## Calculated Debye temperature, density and minimum optical phonon frequency of crystals that contain indium

This data set lists the Debye temperature, density and minimum optical phonon frequency of 13 crystals that contain indium. All values were calculated with MACE-MPA-0 in MACE 0.3.16.

| crystal | elastic Debye temperature (K) | density (g/cm³) | min. optical phonon at Γ (cm⁻¹) |
|---|---|---|---|
| Al6GaInN8 (C2/m) | 861.8 | 5.14 | 119 |
| Sc4InN5 (R-3m) | 720.8 | 5.13 | 89 |
| YSc4InN6 (Pm) | 704.3 | 5.27 | 108 |
| YScInN3 (Imm2) | 581.4 | 6.15 | 118 |
| Li3InMo2As2O14 (P-1) | 403.3 | 4.20 | 62 |
| Ga4InP5 (R3m) | 362.8 | 4.13 | 49 |
| Al5InAs5P (Cm) | 341.5 | 3.82 | 61 |
| In2Ni3Sb (P6/mmm) | 294.1 | 8.33 | 55 |
| InCo2 (C2/m) | 278.0 | 9.04 | 67 |
| In2S3 (R-3c) | 256.8 | 4.78 | 57 |
| In2Ru (Fddd) | 245.2 | 9.82 | 46 |
| In2PCl (Pmn2_1) | 224.1 | 4.79 | 26 |
| In5Cu6Ag (P3m1) | 102.5 | 7.97 | 12 |

The highest Debye temperature in the table belongs to Al6GaInN8 (861.8 K), and the lowest to In5Cu6Ag (102.5 K). As a rule, though not without exception, a higher Debye temperature is accompanied by a higher minimum optical phonon frequency in this set.

Ga4InP5 and InCo2 go against this tendency. The Debye temperature of Ga4InP5 is higher (362.8 K compared with 278.0 K), but its minimum optical phonon frequency, at 49 cm⁻¹, is lower than the 67 cm⁻¹ of InCo2. Likewise, Sc4InN5 has a higher Debye temperature than YScInN3 (720.8 K versus 581.4 K), whilst its minimum optical phonon frequency is lower (89 cm⁻¹ versus 118 cm⁻¹). Splitting the table, the 4 crystals that contain nitrogen average 717.1 K in Debye temperature, and the remainder 278.7 K. Not every crystal in this data set has necessarily been made. The calculations do not settle that question, and some entries are purely theoretical.